Calculations with r2SCAN+rVV10 in the unnamed code gave distance to the site's neighbours and substitution energy for 14 point defects in crystals that contain lead, as tabulated below.

```
crystal      crystal structure                      defect  mean distance to neighbours (Å)  substitution energy (eV)
Pb3SeS2                 I4/mmm   I-doped, cell of 30 atoms                           3.2562                     0.806
SnPbTe2                   R-3m  Bi-doped, cell of 28 atoms                           3.1623                     1.318
Sn4Pb2Se3S3                 Pm  Bi-doped, cell of 24 atoms                           3.0821                     1.832
PbTe                 rock salt  Ni-doped, cell of 32 atoms                           3.0145                     2.011
PbSe                 rock salt  Cr-doped, cell of 54 atoms                           2.7821                     0.869
PbS                  rock salt   W-doped, cell of 32 atoms                           2.5701                     3.347
PbO2                      Pbcn   F-doped, cell of 24 atoms                           2.3205                    -2.025
PbTiO3                    P4mm  Hf-doped, cell of 40 atoms                           2.2483                    -2.466
Ti3PbO7                 P2_1/m  In-doped, cell of 44 atoms                           2.1564                     0.686
PbO                     P6_3mc  Sb-doped, cell of 32 atoms                           2.0724                     0.816
Ti3Pb2O8                  C2/m  Sb-doped, cell of 26 atoms                           1.9935                     1.201
PbSb2O6                  P-31m   W-doped, cell of 54 atoms                           1.9660                    -1.601
CaMo2PbO8                  I-4  Ta-doped, cell of 24 atoms                           1.8676                    -0.933
Al2PbO4                   Ama2  Ga-doped, cell of 42 atoms                           1.8316                     3.074
```

The largest distance to the site's neighbours in the table belongs to I-doped Pb3SeS2 at 3.2562 Å, the smallest to Ga-doped Al2PbO4 at 1.8316 Å. The data show no consistent pattern between distance to the site's neighbours and substitution energy. Of the crystals, 8 contain oxygen. Their distance to the site's neighbours averages 2.0570 Å, against 2.9779 Å for the remainder. Sb-doped Ti3Pb2O8 (distance to the site's neighbours 1.9935 Å, substitution energy 1.201 eV) and W-doped PbSb2O6 (distance to the site's neighbours 1.9660 Å, substitution energy -1.601 eV) match closely in distance to the site's neighbours but not in substitution energy.